For 8 crystals that contain sulfur, this entry gives minimum direct gaps as obtained from PBE calculations in GPAW. The crystal structures had been relaxed with PBEsol before these calculations. Being fixed by the formula, the mean atomic mass is listed for reference and was not calculated.

```
crystal           mean atomic mass (u)  minimum direct gap (eV)
Mg3FeS8 (R-3)                     32.1                    0.883
KHSO4 (P2_1/c)                    19.5                    5.748
Cu2S (Pn-3m)                      53.1                    1.420
MgZn3S4 (P3m1)                    43.6                    2.353
Zn4TeSeS2 (Pmm2)                  66.5                    1.224
Cd3SeS2 (P3m1)                    80.1                    0.753
Na2SO4 (Fddd)                     20.3                    5.261
Na2CaZrS4 (Pc)                    38.2                    1.808
```

Between Cd3SeS2, at 0.753 eV, and KHSO4, at 5.748 eV, lie all other minimum direct gaps of the table. A larger minimum direct gap goes, on the whole, with a lower mean atomic mass. Cu2S runs against this tendency: its minimum direct gap of 1.420 eV is larger than that of Mg3FeS8 (0.883 eV), yet its mean atomic mass, 53.1 u, is higher than the 32.1 u of Mg3FeS8.

Some of these crystals exist only on paper, and calculations like these do not tell whether all of them can be made.